I ran PBEsol calculations in FLEUR MaX-R8.1 for 18 crystals with the cubic Laves structure, and the table gives the densities of states near the Fermi level that came out of them. For the structures themselves I relied on a prior relaxation with PBE. The column for mean atomic mass needs no calculation. It follows from the formula of each crystal.

| crystal | mean atomic mass (u) | DOS within 0.2 eV of the Fermi level (states/eV per atom) |
|---|---|---|
| ZrV2 | 64.37 | 2.07 |
| Ru2Mo | 99.36 | 1.40 |
| Ru2W | 128.66 | 1.31 |
| FeNi2 | 57.74 | 1.30 |
| ZrZn2 | 73.99 | 1.27 |
| NbRu2 | 98.35 | 1.24 |
| ScCo2 | 54.27 | 1.22 |
| TaRu2 | 127.70 | 1.22 |
| ScNi2 | 54.11 | 0.77 |
| HfNi2 | 98.63 | 0.63 |
| In2Bi | 146.21 | 0.62 |
| ScAl2 | 32.97 | 0.62 |
| ZrMo2 | 94.37 | 0.56 |
| Li2Bi | 74.29 | 0.53 |
| Hg2Bi | 203.39 | 0.52 |
| Cd2Bi | 144.60 | 0.47 |
| MgZn2 | 51.69 | 0.25 |
| Au2Bi | 200.97 | 0.23 |

If I sort the crystals by mean atomic mass, the densities of states near the Fermi level show no clear pattern along the list. If I take the 5 crystals that contain bismuth, their densities of states near the Fermi level average 0.47 states/eV per atom. For the rest of the table the average is 1.07 states/eV per atom. Of all the crystals here, ZrV2 has the highest density of states near the Fermi level (2.07 states/eV per atom), while Au2Bi has the lowest (0.23 states/eV per atom). The mean atomic mass of ZrZn2 (73.99 u) is close to that of Li2Bi (74.29 u). Their densities of states near the Fermi level, however, differ clearly, at 1.27 states/eV per atom and 0.53 states/eV per atom.